## Results for crystals of space group P3m1: lattice parameter a, formation energy and density of states near the Fermi level

With PW91 in Quantum ESPRESSO 7.5, the lattice parameter a, formation energy and density of states near the Fermi level were calculated for 8 crystals of space group P3m1, and the table collects the results.

| crystal | a (Å) | formation energy (eV/atom) | DOS within 0.2 eV of the Fermi level (states/eV per atom) |
|---|---|---|---|
| TaNbMo | 4.55 | -0.083 | 1.0 |
| TaWMo | 4.53 | -0.098 | 0.5 |
| HfWN | 3.14 | -0.688 | 0.3 |
| ZrHfNbN3 | 3.20 | -1.537 | 0.4 |
| HfRuN | 3.25 | -0.513 | 0.7 |
| TaVMo | 4.40 | -0.059 | 1.1 |
| HfMoN | 3.16 | -0.807 | 0.3 |
| HfNbN | 3.17 | -1.106 | 0.2 |

At the extremes of formation energy stand TaVMo with -0.059 eV/atom and ZrHfNbN3 with -1.537 eV/atom. Where the formation energy is higher, the density of states near the Fermi level is mostly higher too. The tendency does not hold for HfWN and ZrHfNbN3: the formation energy of HfWN is higher (-0.688 eV/atom against -1.537 eV/atom), but its density of states near the Fermi level, 0.3 states/eV per atom, is lower than that of ZrHfNbN3, 0.4 states/eV per atom. The 3 crystals that contain tantalum have a mean formation energy of -0.080 eV/atom, the others one of -0.930 eV/atom.